**Calculated ionisation energy, surface energy, minimum direct gap and electron affinity across films with (110) faces**

We calculated the ionisation energy, surface energy, minimum direct gap and electron affinity of 13 films with (110) faces. The method was PBEsol, and the program was VASP 6.6.1. The results fill the table below.

```
crystal        crystal structure    film  ionisation energy (eV)  surface energy (J/m²)  minimum direct gap (eV)  electron affinity (eV)
Sc3Al2N5(110)             I4/mmm   6.5 Å                   3.655                    1.2                      0.9                     2.7
SrS(110)               rock salt   4.2 Å                   4.634                    0.7                      2.8                     1.9
MgF2(110)                 rutile  16.4 Å                   8.852                    0.7                      5.9                     3.0
Rb2NiF6(110)               Fm-3m   5.9 Å                   7.671                    0.2                      1.8                     5.9
HfSiO4(110)                F-43m  11.6 Å                   5.525                    1.6                      0.9                     4.6
TiO2(110)               I4_1/amd   9.3 Å                   6.747                    1.3                      2.3                     4.5
SnSe2(110)                 I-42d  10.2 Å                   5.911                    0.5                      1.1                     4.8
HfNF(110)           half-Heusler  16.3 Å                   5.032                    1.2                      3.4                     1.8
HgS(110)             zinc blende   8.4 Å                   5.542                    0.2                      0.7                     4.8
GaAs(110)            zinc blende   8.0 Å                   4.966                    0.7                      1.3                     4.1
SrTe(110)              rock salt  18.7 Å                   4.165                    0.6                      1.4                     2.8
CsKS(110)           half-Heusler  10.9 Å                   3.195                    0.2                      1.9                     1.4
TiSnS4(110)                 Imma   5.0 Å                   6.014                    0.4                      0.7                     5.3
```

The electron affinity and the ionisation energy tend to rise together. Where the electron affinity is larger, the ionisation energy is usually higher too. The tendency does not hold for HgS(110) and MgF2(110). With 4.8 eV against 3.0 eV, HgS(110) has the larger electron affinity, but with 5.542 eV against 8.852 eV, its ionisation energy is lower. SrTe(110) breaks the pattern too when set beside HfNF(110). It has the larger electron affinity of the two, 2.8 eV against 1.8 eV. Its ionisation energy of 4.165 eV is still lower than the 5.032 eV found for HfNF(110). At the top for electron affinity stands Rb2NiF6(110), with 5.9 eV. At the bottom stands CsKS(110), with 1.4 eV.